Crystals that contain bismuth compared by mean nearest-neighbour distance and density

For 14 crystals that contain bismuth, we calculated mean nearest-neighbour distance and density with PET-OMAD-S+D3(BJ), using UPET. The results are given in the following table. Calculations of this kind do not show whether all of these crystals can be made, and some of them exist only on paper.

| crystal | structure | mean nearest-neighbour distance (Å) | density (g/cm³) |
|---|---|---|---|
| NaLi2Bi | Heusler | 2.9102 | 5.379 |
| SnBiSbS4 | I-4m2 | 2.7181 | 5.767 |
| YBi2SbS6 | Cm | 2.6503 | 5.780 |
| BiSb3Se6 | R3m | 2.8184 | 6.892 |
| BiSb3Te2Se4 | R3m | 2.8963 | 7.087 |
| BiSb3Te4Se2 | Pm | 2.9536 | 7.251 |
| Bi4SeS5 | Pm | 2.7533 | 7.290 |
| KSrHfBiO6 | F-43m | 2.2099 | 7.351 |
| Bi2Sb2Te3Se3 | R3m | 2.9463 | 7.572 |
| Bi2Sb2Te3Se3 | Cm | 2.9460 | 7.572 |
| Sr2TaBiO6 | R-3 | 2.1093 | 7.654 |
| Bi2SeO5 | Aem2 | 1.9440 | 7.850 |
| Bi2Te3 | R-3m | 3.0617 | 8.430 |
| AlBiO3 | R3c | 1.9686 | 8.788 |

The density does not follow the mean nearest-neighbour distance in any evident way for this set of crystals. Averaged over the 3 crystals that contain sulfur, the density is 6.279 g/cm³. For the remaining crystals the average is 7.439 g/cm³.